## Crystals of space group P6_3mc: formation energy and volume per atom

We ran PBE+D3(BJ) in the unnamed code on 9 crystals of space group P6_3mc. What came out is the formation energy and volume per atom you see in the table. Don't count the mean atomic mass as a result. It comes from the formula alone.

| crystal | formation energy (eV/atom) | mean atomic mass (u) | volume per atom (Å³) |
|---|---|---|---|
| VBiC2 | 0.918 | 70.99 | 16.57 |
| SnSeS | -0.202 | 76.58 | 22.88 |
| GaTe | -0.307 | 98.66 | 29.95 |
| SiC | -0.320 | 20.05 | 10.28 |
| MoN | -0.514 | 54.98 | 9.89 |
| GaSe | -0.560 | 74.35 | 24.50 |
| GaS | -0.736 | 50.89 | 21.52 |
| MoSeS | -0.845 | 68.99 | 18.43 |
| HfTeS | -1.087 | 112.72 | 25.23 |

For the formation energy, the two ends are VBiC2 at 0.918 eV/atom and HfTeS at -1.087 eV/atom. In this set of crystals, the formation energy and the volume per atom don't show a clear connection. In the series GaS -0.736 eV/atom, GaSe -0.560 eV/atom, GaTe -0.307 eV/atom, only one element changes, going down the group. And the formation energy climbs every step of the way. Split the table. The 4 crystals that contain sulfur have a mean formation energy of -0.718 eV/atom. The others have -0.157 eV/atom.